Calculated density and volume per atom of crystals of space group R-3m

Calculations with PBE in VASP 6.6.1 gave the density and volume per atom of 12 crystals of space group R-3m, which are collected in the table below. The mean atomic mass was determined from the chemical formula and not from the calculations.

| crystal | density (g/cm³) | volume per atom (Å³) | mean atomic mass (u) |
|---|---|---|---|
| SmHf2H | 10.2 | 20.77 | 127.1 |
| ZrNbGe2 | 7.1 | 19.30 | 82.3 |
| ScSb2N3 | 5.9 | 15.58 | 55.1 |
| Hf2Mo | 12.3 | 20.39 | 151.0 |
| Be2Se3 | 4.8 | 17.55 | 51.0 |
| Ga2F | 5.6 | 15.62 | 52.8 |
| AgAu | 14.1 | 17.93 | 152.4 |
| NaHF2 | 2.1 | 12.30 | 15.5 |
| Be3TeSe2 | 4.7 | 18.44 | 52.1 |
| W2B5 | 11.8 | 8.45 | 60.2 |
| NaTi | 2.7 | 21.45 | 35.4 |
| Pr4Hg | 5.5 | 45.87 | 152.8 |

A higher density was usually found in the crystals whose mean atomic mass was higher. One exception was Pr4Hg, whose mean atomic mass of 152.8 u was higher than the 60.2 u of W2B5, while its density, 5.5 g/cm³, was lower than that of W2B5, 11.8 g/cm³. The heavier atoms of Pr4Hg did not make it denser than W2B5, because its volume per atom of 45.87 Å³ exceeded the 8.45 Å³ of W2B5 by enough to outweigh the extra mass.